# Mean nearest-neighbour distance and density of crystals of space group Immm, as calculated

What you see in the table are the mean nearest-neighbour distance and density of 14 crystals of space group Immm, calculated with CHGNet 0.3.0 using the chgnet package. The mean atomic mass is not a calculated result. It follows directly from the formula.

| crystal | mean atomic mass (u) | mean nearest-neighbour distance (Å) | density (g/cm³) |
|---|---|---|---|
| Sr2CdPt2 | 135.56 | 2.9227 | 8.866 |
| Pt2Mo | 162.04 | 2.7502 | 17.339 |
| NbPS | 51.98 | 2.4759 | 5.228 |
| Co3Ir2 | 112.25 | 2.4735 | 15.149 |
| CoNi2Si6 | 38.31 | 2.3189 | 4.846 |
| Zr3CN2 | 52.28 | 2.3148 | 6.919 |
| CsO | 74.45 | 2.2543 | 4.532 |
| Y2AlN3 | 41.14 | 2.2531 | 5.286 |
| HfNb4N5 | 62.01 | 2.2104 | 9.234 |
| Hf2Ti3N5 | 57.06 | 2.1522 | 9.021 |
| Sr2CuO3 | 47.80 | 2.1517 | 5.333 |
| Ca2PdO3 | 39.10 | 2.1106 | 4.783 |
| AlGa2N3 | 34.74 | 2.0776 | 6.120 |
| ZrSi2SnO8 | 32.84 | 1.8532 | 5.266 |

If you sort by mean atomic mass, the mean nearest-neighbour distance tends to climb along with it. It is a tendency, not a strict rule. One pair that breaks the pattern is Hf2Ti3N5 and CoNi2Si6. The mean atomic mass of Hf2Ti3N5 is 57.06 u and that of CoNi2Si6 is 38.31 u, yet the mean nearest-neighbour distance of Hf2Ti3N5, 2.1522 Å, is smaller than the 2.3189 Å of CoNi2Si6. Of all the crystals here, Sr2CdPt2 has the largest mean nearest-neighbour distance, at 2.9227 Å, and ZrSi2SnO8 has the smallest, at 1.8532 Å.